**Transverse speed of sound and effective electron mass of crystals of space group R3**

Using Quantum ESPRESSO with PBEsol, we computed the transverse speed of sound and effective electron mass of 7 crystals of space group R3, and the table reports the results. Unlike the other columns, the mean atomic mass is fixed by the formula and was not calculated.

```
crystal    transverse speed of sound (km/s)  electron mass (mₑ)  mean atomic mass (u)
Mg2TiSiO6                              5.11                2.10                  22.1
Mg2TiGeO6                              4.50                1.35                  26.5
ScAl2InO6                              4.44                0.42                  31.0
Mg2TiSnO6                              4.07                0.79                  31.1
AlGaIn2O6                              3.63                0.23                  42.2
Y3GaO6                                 3.33                0.45                  43.2
ZrTiCd2O6                              2.56                0.45                  46.0
```

Sorted by transverse speed of sound, the crystals appear in exactly the reverse order of that by mean atomic mass, without exception. Of all entries, Mg2TiSiO6 shows the highest transverse speed of sound and ZrTiCd2O6 the lowest, at 5.11 km/s and 2.56 km/s respectively.